Table of minimum direct gap, density and mean nearest-neighbour distance for crystals of space group C2/m

This page collects the calculated minimum direct gap, density and mean nearest-neighbour distance of 12 crystals of space group C2/m, obtained with PBE in VASP.

| crystal | minimum direct gap (eV) | density (g/cm³) | mean nearest-neighbour distance (Å) |
|---|---|---|---|
| Pb5SeS4 | 0.473 | 7.459 | 3.0049 |
| ZnTl2SnS4 | 1.044 | 6.181 | 2.6876 |
| NaAg4I5 | 1.336 | 5.998 | 3.0654 |
| ZrHfTi2O8 | 2.110 | 5.799 | 2.0044 |
| Sb4Te3Se3 | 0.209 | 5.747 | 2.8988 |
| ZnCd5S6 | 0.698 | 5.522 | 2.5811 |
| TiPt2SnS8 | 0.689 | 5.210 | 2.4284 |
| Ba2LaNbSe6 | 0.426 | 5.208 | 2.7721 |
| Y4PClO4 | 0.754 | 4.454 | 2.3567 |
| YAl5N6 | 1.877 | 4.427 | 2.0080 |
| V2Zn2O7 | 2.474 | 3.986 | 1.7700 |
| V2CdO6 | 2.499 | 3.802 | 1.7817 |

Pb5SeS4 tops the table in density with 7.459 g/cm³, while V2CdO6 is at the bottom with 3.802 g/cm³. On the whole, the mean nearest-neighbour distance is larger where the density is higher. Not all crystals follow this. ZrHfTi2O8 has a higher density than Ba2LaNbSe6 (5.799 g/cm³ against 5.208 g/cm³) but a smaller mean nearest-neighbour distance (2.0044 Å against 2.7721 Å). A further exception: with 6.181 g/cm³ against 5.747 g/cm³, ZnTl2SnS4 has a higher density than Sb4Te3Se3, yet a smaller mean nearest-neighbour distance (2.6876 Å against 2.8988 Å). Similar density does not mean similar mean nearest-neighbour distance: ZrHfTi2O8 and Sb4Te3Se3 have 5.799 g/cm³ and 5.747 g/cm³, but 2.0044 Å and 2.8988 Å. Mean density: 4.510 g/cm³ for the 4 crystals that contain oxygen, 5.719 g/cm³ for the others.